Films with (110) faces: mean nearest-neighbour distance, density of states near the Fermi level and surface energy

Below are PBE results for 18 films with (110) faces. The calculations were run in VASP and give the mean nearest-neighbour distance, density of states near the Fermi level and surface energy of each crystal.

```
crystal        crystal structure    film  mean nearest-neighbour distance (Å)  DOS within 0.2 eV of the Fermi level (states/eV per atom)  surface energy (J/m²)
GaSb(110)                 P4/mmm   8.7 Å                               2.8559                                                      0.422                  0.333
CuPt3(110)                  Pmmm   4.5 Å                               2.7191                                                      1.523                  1.471
MgPd(110)              CsCl type   6.8 Å                               2.7088                                                      0.393                  1.089
Ti2Zn(110)                I4/mmm   6.4 Å                               2.6989                                                      1.616                  1.876
IrRu(110)                 P4/mmm  11.4 Å                               2.6291                                                      1.245                  3.049
W4Mo(110)                   C2/m   8.5 Å                               2.6177                                                      0.783                  3.485
TaAlRu2(110)              P4/mmm   6.6 Å                               2.6127                                                      0.760                  2.418
FePd(110)                 P4/mmm   7.7 Å                               2.5995                                                      0.978                  1.782
NiPtRu2(110)                P4mm   5.7 Å                               2.5630                                                      1.268                  2.471
InP(110)               rock salt   3.9 Å                               2.5470                                                      0.269                  0.440
W2MoSi6(110)                C2/m   8.5 Å                               2.5267                                                      0.384                  2.325
Ta3Co2Mo(110)               Fmm2   6.4 Å                               2.5037                                                      1.198                  2.816
TiAlCo2(110)              P4/mmm   6.2 Å                               2.4603                                                      0.635                  1.887
ZnNi(110)                 P4/mmm   3.8 Å                               2.4548                                                      0.554                  1.493
AlCo(110)              CsCl type  10.1 Å                               2.4390                                                      0.590                  2.147
Ni(110)                      fcc   9.9 Å                               2.4179                                                      1.760                  2.247
AlNi(110)                  P2_13   9.8 Å                               2.4023                                                      0.522                  2.084
MoN(110)                  I4/mmm   4.0 Å                               1.9707                                                      0.437                  1.382
```

The mean nearest-neighbour distance of GaSb(110) is the largest in this set, at 2.8559 Å. At the other end, MoN(110) has a mean nearest-neighbour distance of 1.9707 Å. No clear trend links the mean nearest-neighbour distance to the density of states near the Fermi level here. The mean nearest-neighbour distance of AlCo(110) (2.4390 Å) is close to that of Ni(110) (2.4179 Å). The density of states near the Fermi level, however, is 0.590 states/eV per atom for AlCo(110) and 1.760 states/eV per atom for Ni(110).